Using PBE in VASP, we calculated the mean nearest-neighbour distance and density of 13 crystals of space group P-6m2, and the results are listed below. Unlike the other columns, the mean atomic mass comes straight from the formula rather than from the calculations.

\begin{tabular}{lrrr}
\hline
crystal & mean atomic mass (u) & mean nearest-neighbour distance (Å) & density (g/cm³) \\
\hline
Ti2P4Te & 49.60 & 2.4128 & 3.33 \\
Cs6IClO2 & 99.18 & 3.0888 & 3.97 \\
MnAl9CdMo & 42.18 & 2.6355 & 4.23 \\
Na2TaZnO4 & 44.54 & 2.0413 & 5.13 \\
BaV2PbSe6 & 92.02 & 2.7020 & 6.18 \\
Zr2NCl & 57.98 & 2.4414 & 6.33 \\
Cr2GeP & 51.90 & 2.3467 & 6.63 \\
Mg2Cd2AgAu & 96.38 & 2.8465 & 7.97 \\
ZrMo2N3 & 54.19 & 2.1734 & 8.38 \\
CuAuSn2 & 124.48 & 2.6872 & 9.60 \\
Co2PdRuGe2 & 78.44 & 2.4797 & 9.67 \\
Rh6WMo & 112.16 & 2.7007 & 13.00 \\
GaIr2Pb & 165.34 & 2.6402 & 14.22 \\
\hline
\end{tabular}

- Crystals with a higher mean atomic mass tend to have a larger mean nearest-neighbour distance as well, though there are exceptions.
- Counterexample: ZrMo2N3, mean atomic mass 54.19 u, mean nearest-neighbour distance 2.1734 Å, against MnAl9CdMo, mean atomic mass 42.18 u, mean nearest-neighbour distance 2.6355 Å. The mean atomic mass is higher for ZrMo2N3, the mean nearest-neighbour distance smaller.
- GaIr2Pb also breaks the pattern relative to Mg2Cd2AgAu. With 165.34 u, its mean atomic mass is higher than the 96.38 u of Mg2Cd2AgAu, while its mean nearest-neighbour distance is smaller, at 2.6402 Å compared with 2.8465 Å.
- At the top end of the mean nearest-neighbour distance range sits Cs6IClO2 with 3.0888 Å, and at the bottom end sits Na2TaZnO4 with 2.0413 Å.